Calculated minimum optical phonon frequency and mean nearest-neighbour distance for crystals of three elements

We used UPET with PET-OMAD-S to calculate the minimum optical phonon frequency and mean nearest-neighbour distance of 8 crystals of three elements, and the table summarizes what came out.

| crystal | structure | min. optical phonon at Γ (cm⁻¹) | mean nearest-neighbour distance (Å) |
|---|---|---|---|
| CuPS2 | Amm2 | -296.72 | 2.3395 |
| B2SbN | P-4m2 | -158.02 | 1.8580 |
| In4Sb3As | Amm2 | 34.97 | 2.7338 |
| V2TlS2 | I4/mmm | 41.21 | 2.5399 |
| KInS2 | I-42d | 58.09 | 2.6269 |
| Re3WB8 | Imm2 | 144.31 | 1.9493 |
| Li2MgIn | Heusler | 144.54 | 2.8750 |
| BSbN2 | P3m1 | 168.22 | 1.7416 |

Within this table, the mean nearest-neighbour distance and the minimum optical phonon frequency show no clear relation to each other. The highest minimum optical phonon frequency in the table belongs to BSbN2, at 168.22 cm⁻¹, while CuPS2 has the lowest, at -296.72 cm⁻¹.

For reading the phonon table, a negative frequency is the usual way of writing an imaginary one, and it tells us that the structure is not stable in the form considered here.